**Crystals of space group I4/mcm: density, mean nearest-neighbour distance and formation energy**

The following table collects calculated density, mean nearest-neighbour distance and formation energy for 8 crystals of space group I4/mcm. We obtain them with MACE-MPA-0 in MACE.

```
crystal  density (g/cm³)  mean nearest-neighbour distance (Å)  formation energy (eV/atom)
MgSb2                5.9                                2.971                      -0.035
VSb2                 8.0                                2.833                      -0.094
Ta2Be               13.8                                2.514                      -0.190
Th2Au               13.0                                3.144                      -0.428
Th2InH4              9.7                                2.261                      -0.518
SrBiNO2              7.4                                2.273                      -1.105
LuBiO3               9.2                                2.271                      -1.840
Ba3GaO5              5.7                                2.264                      -2.411
```

- The formation energy and the mean nearest-neighbour distance tend to rise together: a higher formation energy usually comes with a larger mean nearest-neighbour distance.
- VSb2 runs against this tendency: its formation energy is higher than that of Th2Au (-0.094 eV/atom against -0.428 eV/atom), yet its mean nearest-neighbour distance is smaller (2.833 Å against 3.144 Å).
- The smallest mean nearest-neighbour distance belongs to Th2InH4 (2.261 Å), the largest mean nearest-neighbour distance to Th2Au (3.144 Å).